Here we collect calculated band gap and maximum atomic spin moment for 6 crystals that contain sulfur. The calculations used optB88-vdW and were run in SIESTA 5.4.2. The crystal structures had been relaxed with PBE before these calculations. Unlike the other columns, the mean atomic mass follows from the chemical formula and needs no calculation.

```
crystal	band gap (eV)	max. spin moment of an atom (μB)	mean atomic mass (u)
Cd3CoSe3S (Amm2)	0.2	2.44	83.1
Cd3CoSeS3 (Amm2)	0.2	2.43	71.4
Cd3CoSe2S2 (Amm2)	0.2	2.42	77.3
Cd3CoS4 (Amm2)	0.2	2.41	65.6
CdCoC2S6 (R-3)	0.0	0.64	38.8
Co3Sn2S2 (R-3m)	0.0	0.33	68.3
```

The maximum atomic spin moment ranges from 0.33 μB for Co3Sn2S2 to 2.44 μB for Cd3CoSe3S. The band gap and the maximum atomic spin moment tend to go together in this table: a larger band gap usually comes with a larger maximum atomic spin moment.